## Computed electron affinity, ionisation energy and band gap for films that contain nitrogen

I computed the electron affinity, ionisation energy and band gap for 6 films that contain nitrogen with PBE, using Quantum ESPRESSO 7.5, and collect the results in the following table. I did not relax the structures again, as this had been done beforehand with LDA.

```
crystal        crystal structure    film  electron affinity (eV)  ionisation energy (eV)  band gap (eV)
ScAlN2(11-20)              P-6m2   7.0 Å                     2.3                     3.4           1.11
LuYN2(110)                P4/mmm   9.5 Å                     2.9                     3.1           0.19
ScInN2(110)               P4/mmm  11.3 Å                     3.5                     3.7           0.18
InAlN2(11-20)               P3m1   9.8 Å                     4.1                     5.2           1.08
ZnGeN2(100)               Pna2_1  13.5 Å                     4.3                     5.4           1.12
B3PN2(100)                  Imm2   8.3 Å                     4.3                     5.9           1.63
```

The ionisation energy is highest for B3PN2(100), with 5.9 eV, and lowest for LuYN2(110), with 3.1 eV. Crystals with a larger electron affinity mostly have a higher ionisation energy as well. Not every pair follows this. For LuYN2(110) the electron affinity is 2.9 eV and for ScAlN2(11-20) it is 2.3 eV, so LuYN2(110) has the larger electron affinity, yet the ionisation energy of LuYN2(110), 3.1 eV, is lower than that of ScAlN2(11-20), 3.4 eV.